The table below contains 6 crystals of two elements. For each of them it gives the mean nearest-neighbour distance, minimum direct gap, effective electron mass and effective hole mass, which were calculated with rSCAN using GPAW.

| crystal | structure | mean nearest-neighbour distance (Å) | minimum direct gap (eV) | electron mass (mₑ) | hole mass (mₑ) |
|---|---|---|---|---|---|
| RbI | rock salt | 3.7005 | 4.359 | 0.3 | 1.199 |
| CuBr | zinc blende | 2.4555 | 0.853 | 0.2 | 0.629 |
| MgTe2 | Pa-3 | 2.8269 | 1.408 | 0.5 | 0.555 |
| CdS | wurtzite | 2.5381 | 1.588 | 0.2 | 0.414 |
| Li3Sb | Fm-3m | 2.8415 | 2.858 | 0.3 | 0.294 |
| Si2Ge | P-3m1 | 2.3659 | 1.502 | 0.3 | 0.182 |

- The largest mean nearest-neighbour distance in the table belongs to RbI, at 3.7005 Å. The smallest belongs to Si2Ge, at 2.3659 Å.
- In most cases, a crystal whose minimum direct gap is larger also has a mean nearest-neighbour distance that is larger, although there are exceptions.
- CdS and MgTe2 go against this tendency. The minimum direct gap of CdS (1.588 eV) is larger than that of MgTe2 (1.408 eV), yet its mean nearest-neighbour distance (2.5381 Å) is smaller than the mean nearest-neighbour distance of MgTe2 (2.8269 Å).